This table holds 16 crystals that contain hydrogen. For each one it gives the shear modulus, volume per atom, linear thermal expansion coefficient at 300 K and heat capacity at 300 K, as calculated with PET-OMAD-S in UPET.

| crystal | shear modulus (GPa) | volume per atom (Å³) | linear thermal expansion at 300 K (×10⁻⁶/K) | isobaric heat capacity at 300 K (J/(K·mol of atoms)) |
|---|---|---|---|---|
| BaHI (P4/nmm) | 15.97 | 27.58 | 26 | 20.53 |
| SrGaSnH (P3m1) | 27.67 | 21.15 | 18 | 20.53 |
| SrHBr (P4/nmm) | 22.21 | 20.81 | 23 | 19.40 |
| BaAlGeH (P3m1) | 35.46 | 20.75 | 15 | 19.39 |
| Sr4H4Br3Cl (I4mm) | 21.49 | 20.35 | 26 | 19.46 |
| K2HF (P4/mmm) | 13.91 | 19.91 | 38 | 21.88 |
| K4HF3 (Pm-3m) | 15.77 | 19.20 | 41 | 23.64 |
| SrIn2H2 (P-3m1) | 23.55 | 18.68 | 13 | 19.34 |
| CaGaSiH (P3m1) | 38.71 | 16.45 | 19 | 19.34 |
| Na4HF3 (Pm-3m) | 29.84 | 12.75 | 40 | 22.35 |
| NaHF2 (R-3m) | 11.34 | 12.11 | 33 | 17.77 |
| CaH2 (Pnma) | 31.93 | 11.39 | 16 | 13.00 |
| MgH2 (rutile) | 30.36 | 10.03 | 7 | 12.00 |
| ScH2 (fluorite) | 58.29 | 8.79 | 7 | 10.10 |
| TiNbH4 (P4/mmm) | 22.61 | 7.28 | 8 | 9.65 |
| AlHO2 (Pmn2_1) | 152.26 | 7.01 | 7 | 12.96 |

In most cases, a crystal with a higher heat capacity at 300 K also has a larger volume per atom. This is a tendency, not a law. Among the departures from this tendency is Na4HF3. Its heat capacity at 300 K of 22.35 J/(K·mol of atoms) exceeds the 19.39 J/(K·mol of atoms) of BaAlGeH, whereas its volume per atom (12.75 Å³) is smaller than the 20.75 Å³ found for BaAlGeH. The volume per atom is largest for BaHI (27.58 Å³) and smallest for AlHO2 (7.01 Å³). The volume per atom averages 20.25 Å³ over the 4 crystals that contain strontium. Over the other crystals it averages 14.44 Å³.